## Crystals of space group R3m and their elastic constant C11 and Debye temperature

So what we're looking at is elastic constant C11 and Debye temperature for 9 crystals of space group R3m, all calculated with MACE-MPA-0 in MACE.

| crystal | C11 (GPa) | elastic Debye temperature (K) |
|---|---|---|
| Al4Bi3AsO12 | 261 | 333 |
| Co2Ni2PtSi10 | 239 | 406 |
| TiMoCN | 425 | 588 |
| SnPbSeS | 72 | 189 |
| VGaC2 | 271 | 505 |
| Ga8As4P3N | 130 | 334 |
| Hf2V2N3 | 390 | 448 |
| CuGeAsS | 101 | 281 |
| Si9Sn5 | 113 | 301 |

There's a tendency here. Where the Debye temperature is higher, the elastic constant C11 is usually higher as well. Not every crystal fits, though. Co2Ni2PtSi10 has a Debye temperature of 406 K against 333 K for Al4Bi3AsO12, but its elastic constant C11, at 239 GPa, is lower than the 261 GPa of Al4Bi3AsO12.

Take the 3 crystals that contain nitrogen. Their mean Debye temperature is 457 K. For the remaining crystals it's 336 K. For Debye temperature, the two ends are TiMoCN at 588 K and SnPbSeS at 189 K.

Calculations of this kind do not show whether all of these crystals can be made, and some of them exist only on paper.